For this report, the defect formation energy, maximum shift of a host atom, outward shift of the neighbours and density of states near the Fermi level of 12 point defects in crystals that contain indium were calculated with PBE using the unnamed plane-wave code, and the results are collected in the following table.

```
crystal,crystal structure,defect,defect formation energy (eV),max. shift of a host atom (Å),mean outward shift of neighbours (Å),DOS within 0.4 eV of the Fermi level (states/eV per atom)
Al3In3Sb2AsP3,Pmm2,"P vacancy (next to 3 Al and 1 In), cell of 47 atoms",2.6,2.467,-0.44,0.157
KIn9Co2,P6/mmm,"In vacancy (2-fold site), cell of 23 atoms",1.5,0.169,0.08,0.566
Ga4In2Sb5P,Pm,"Sb-on-In antisite (next to 1 P and 3 Sb), cell of 24 atoms",1.2,0.379,0.10,0.169
In2TeSe,P4/mmm,"Se-on-In antisite (next to 4 Se and 2 Te), cell of 32 atoms",0.9,0.329,0.13,0.384
GaInSbP,R3m,"In vacancy, cell of 27 atoms",0.7,0.608,-0.48,0.226
InSb,Cmcm,"Sb vacancy (next to 6 In), cell of 23 atoms",0.7,1.141,-0.07,0.443
Al3In,R-3m,"In-on-Al antisite, −1.5% biaxial strain in the (111) plane, cell of 36 atoms",0.5,0.170,0.09,0.442
In2Ag,I4/mcm,"In-on-Ag antisite, cell of 24 atoms",0.5,0.093,0.08,0.411
In2Te3,Immm,"Te vacancy (site 1 of 4), cell of 29 atoms",0.4,0.304,-0.09,0.483
GaIn2SbAs2,P-3m1,"Sb vacancy, −0.8% biaxial strain in the (0001) plane, cell of 23 atoms",0.0,0.086,0.07,0.441
In2CN,R-3m,"C vacancy, cell of 27 atoms",-3.4,0.098,0.10,0.320
Hf3InN4,Pm-3m,"Hf-on-In antisite, cell of 32 atoms",-4.6,0.054,-0.02,0.294
```

The maximum shift of a host atom and the defect formation energy appear to be linked, since a larger maximum shift of a host atom generally comes with a higher defect formation energy in this set. One exception can be seen when comparing the In vacancy in GaInSbP with the In vacancy in KIn9Co2. Although the In vacancy in GaInSbP has the larger maximum shift of a host atom (0.608 Å against 0.169 Å), its defect formation energy of 0.7 eV is lower than that of the In vacancy in KIn9Co2, which is 1.5 eV. Likewise, when the Sb vacancy in InSb is compared with the Sb-on-In antisite in Ga4In2Sb5P, the maximum shift of a host atom is larger for the Sb vacancy in InSb (1.141 Å rather than 0.379 Å), and yet its defect formation energy is lower (0.7 eV rather than 1.2 eV). A mean defect formation energy of 1.5 eV is found for the 3 crystals that contain phosphorus, against -0.4 eV for all the others. At 2.6 eV, the defect formation energy of the P vacancy in Al3In3Sb2AsP3 is the highest in the table, whereas the Hf-on-In antisite in Hf3InN4 has the lowest defect formation energy, with -4.6 eV. Here the defects are neutral, with energies calculated for the exchange of atoms with the pure elements.